**Calculated volume per atom and density of crystals of space group P6_3/mmc that contain tellurium**

In this example, 7 crystals of space group P6_3/mmc that contain tellurium are compared. Their volume per atom and density were calculated with WC, using SIESTA 5.4.2. The column of mean atomic mass was not produced by the calculations. It is simply worked out from the formula.

```
crystal,volume per atom (Å³),mean atomic mass (u),density (g/cm³)
RbGaTe2,32.152,103,5.30
RbBiTe2,38.073,137,5.99
BaTiTe3,30.992,114,6.09
RbTlTe2,36.755,136,6.16
CuTe,24.804,96,6.40
PbTe,41.901,167,6.63
HgTe,33.401,164,8.16
```

Of all crystals in the table, PbTe has the largest volume per atom, 41.901 Å³, while CuTe has the smallest volume per atom, 24.804 Å³. A higher mean atomic mass mostly goes with a larger volume per atom in this table, but not in every case. Not all crystals follow the trend, as BaTiTe3 and RbGaTe2 show. The mean atomic mass is higher for BaTiTe3 (114 u versus 103 u), but the volume per atom of BaTiTe3, 30.992 Å³, is smaller than that of RbGaTe2, 32.152 Å³.